Using the unnamed code at the PBEsol level, we obtain the outward shift of the neighbours, maximum shift of a host atom, defect formation energy and density of states near the Fermi level of 13 point defects in crystals that contain zirconium, listed in the table.

```
crystal     crystal structure                                                                        defect  mean outward shift of neighbours (Å)  max. shift of a host atom (Å)  defect formation energy (eV)  DOS within 0.4 eV of the Fermi level (states/eV per atom)
ZrTaC2                   C2/m                                                  Ta vacancy, cell of 31 atoms                                 0.109                           0.16                           6.6                                                      0.241
ZrTa2C3                 P-3m1                                                  Zr vacancy, cell of 23 atoms                                 0.049                           0.07                           6.4                                                      0.261
Zr2CN                  P4/mmm                                                   N vacancy, cell of 31 atoms                                 0.092                           0.10                           3.6                                                      0.248
ZrTiN                    Cmmm                                                  Ti vacancy, cell of 23 atoms                                 0.062                           0.15                           3.6                                                      0.635
Zr2HfTi3N6                 Cm                                    Ti vacancy (site 1 of 3), cell of 35 atoms                                 0.082                           0.12                           3.3                                                      0.332
ZrTiH2                   Pmmm                                                  Ti vacancy, cell of 31 atoms                                -0.151                           0.17                           2.8                                                      0.601
Zr2Al3Au                 R-3m                                                  Al vacancy, cell of 47 atoms                                -0.087                           0.11                           2.7                                                      0.772
ZrHfCN                    R3m                                                   C vacancy, cell of 27 atoms                                 0.089                           0.10                           1.7                                                      0.260
ZrMo2                I4_1/amd  Zr-on-Mo antisite, −0.8% biaxial strain in the (001) plane, cell of 24 atoms                                 0.046                           0.06                           0.5                                                      0.689
ZrHf3Ti2N6               C2/m                             Ti-on-Hf antisite (site 1 of 2), cell of 24 atoms                                -0.033                           0.04                           0.1                                                      0.379
Zr3HfCN3                 Pmmm                             Hf-on-Zr antisite (site 1 of 2), cell of 32 atoms                                -0.021                           0.02                           0.0                                                      0.293
ZrHfTiN3                 Imm2                                           Zr-on-Hf antisite, cell of 30 atoms                                 0.029                           0.03                           0.0                                                      0.387
ZrHf2Ti2N5               C2/m                                           Hf-on-Ti antisite, cell of 30 atoms                                 0.024                           0.05                           0.0                                                      0.367
```

In most cases a higher defect formation energy comes with a larger maximum shift of a host atom. A comparison of the Zr vacancy in ZrTa2C3 and the Ti vacancy in ZrTiH2 runs against this tendency. The Zr vacancy in ZrTa2C3 has the higher defect formation energy of the two (6.4 eV against 2.8 eV), while its maximum shift of a host atom (0.07 Å) is smaller than that of the Ti vacancy in ZrTiH2 (0.17 Å). The largest value of the maximum shift of a host atom belongs to the Ti vacancy in ZrTiH2 (0.17 Å) and the smallest to the Hf-on-Zr antisite in Zr3HfCN3 (0.02 Å).